**Computed maximum atomic spin moment, Debye temperature and Poisson's ratio of crystals of space group P-43m**

Below are 6 crystals of space group P-43m. For each, the maximum atomic spin moment, Debye temperature and Poisson's ratio were calculated with PBEsol, using VASP.

| crystal | max. spin moment of an atom (μB) | elastic Debye temperature (K) | Poisson's ratio |
|---|---|---|---|
| MgMn3Te4 | 4.3 | 160.92 | 0.3849 |
| Rb4MoS4 | 1.3 | 167.28 | 0.2879 |
| Mn4Se3S | 4.2 | 204.95 | 0.3386 |
| Mn3BeSe4 | 4.3 | 230.75 | 0.3715 |
| MnBe3Se4 | 4.1 | 342.64 | 0.3010 |
| Mg4VN4 | 1.0 | 723.12 | 0.2538 |

The Poisson's ratio and the maximum atomic spin moment tend to rise together. Where the Poisson's ratio is higher, the maximum atomic spin moment is mostly larger too. Of the crystals listed, 3 contain selenium. Their mean maximum atomic spin moment is 4.2 μB. The mean for the remainder is 2.2 μB.